Band gap and mean nearest-neighbour distance for a set of crystals of space group Cm

Each row is one of 10 crystals of space group Cm. The columns give the band gap and mean nearest-neighbour distance. These were calculated in SIESTA 5.4.2 with WC.

| crystal | band gap (eV) | mean nearest-neighbour distance (Å) |
|---|---|---|
| Sr3Ca4 | 0.000 | 3.8664 |
| Sr3La4 | 0.000 | 3.7355 |
| InAlSb2 | 0.000 | 2.8965 |
| Ta4Nb2AsPC4 | 0.000 | 2.1977 |
| Al2Ga3Sb3N2 | 0.000 | 2.1806 |
| Ga5InAs5P | 0.296 | 2.4525 |
| Zn3CdTe4 | 1.008 | 2.6691 |
| Zn3CdSe4 | 1.065 | 2.4837 |
| Zn3CdS4 | 1.870 | 2.3596 |
| Mg7Te5SeS | 2.138 | 2.6611 |

The mean nearest-neighbour distance varies without a clear pattern as the band gap changes. Consider Zn3CdS4 2.3596 Å, Zn3CdSe4 2.4837 Å, Zn3CdTe4 2.6691 Å. One element goes down a group from each crystal to the next. The mean nearest-neighbour distance rises every time. Not every crystal in this list may be possible to make. The calculations do not decide this. Some exist only on paper.